Using VASP at the PBE+rVV10L level, we obtained the mean nearest-neighbour distance and formation energy of 11 crystals of three elements, as listed below. The column of mean atomic masses follows from the composition alone and required no calculation.

```
crystal	structure	mean nearest-neighbour distance (Å)	mean atomic mass (u)	formation energy (eV/atom)
Bi2SbSe3	P3m1	2.9258	129.44	-0.2982
Ta2Co3Ru3	Pmmm	2.6300	105.24	-0.1974
PtSnSe4	P3m1	2.6327	104.95	-0.3616
TiWGe	I4mm	2.7294	101.45	-0.2176
Ta2Al3Ru3	Pmmm	2.6580	93.26	-0.4196
Sr5AlCd4	P4/mmm	3.4649	91.47	-0.2806
Re2SeS3	P3m1	2.4222	91.26	-0.2727
TiSnSe4	Imma	2.6089	80.41	-0.6822
CoIrSi2	Pmn2_1	2.3285	76.83	-0.6053
TaNbN2	Pmm2	2.2249	75.47	-1.2213
TiCu4S4	I-42m	2.3125	47.81	-0.6520
```

There is a clear tendency for the mean nearest-neighbour distance to be larger in crystals whose mean atomic mass is higher. For Ta2Co3Ru3 and Sr5AlCd4, the trend does not hold: the mean atomic mass is 105.24 u for Ta2Co3Ru3 and 91.47 u for Sr5AlCd4, whereas the mean nearest-neighbour distance is 2.6300 Å and 3.4649 Å, respectively, so the mean nearest-neighbour distance of Ta2Co3Ru3 is smaller. Sr5AlCd4 and Re2SeS3 have nearly the same mean atomic mass (91.47 u and 91.26 u) but clearly different mean nearest-neighbour distances (3.4649 Å and 2.4222 Å).